We calculated the gap between filled and empty levels and maximum atomic spin moment of 8 point defects in crystals that contain silicon with PBEsol, using SIESTA 5.4.2. The results are listed below. The crystal structures were relaxed with PBE before these calculations.

| crystal | crystal structure | defect | gap between filled and empty levels (eV) | max. spin moment of an atom (μB) |
|---|---|---|---|---|
| ZrSiO4 | I4_1/a | Nb-doped, cell of 24 atoms | 0.86 | 0.8 |
| Si5Ge7N16 | P1 | C-doped, cell of 28 atoms | 0.79 | 0.6 |
| Hf3Si3N8 | R3 | Ge-doped, cell of 28 atoms | 0.08 | 0.3 |
| Si3N4 | I-43d | Si vacancy, cell of 27 atoms | 0.00 | 0.6 |
| Mg2SiSnN4 | I-4 | Al-doped, cell of 32 atoms | 0.00 | 0.1 |
| Hf2SiGeO8 | I-4 | 6.25% N | 1.05 | 0.7 |
| La3AgSiS7 | P6_3 | 7.14% P | 0.00 | 0.5 |
| Li4SiO4 | P-1 | Li vacancy (site 1 of 4), cell of 53 atoms | 0.00 | 0.2 |

The maximum atomic spin moment and the gap between filled and empty levels tend to rise together: a larger maximum atomic spin moment usually comes with a larger gap between filled and empty levels. The Si vacancy in Si3N4 and Ge-doped Hf3Si3N8 run counter to this tendency. The maximum atomic spin moment of the Si vacancy in Si3N4 (0.6 μB) exceeds that of Ge-doped Hf3Si3N8 (0.3 μB), whereas the gap between filled and empty levels of the Si vacancy in Si3N4 (0.00 eV) is smaller than that of Ge-doped Hf3Si3N8 (0.08 eV).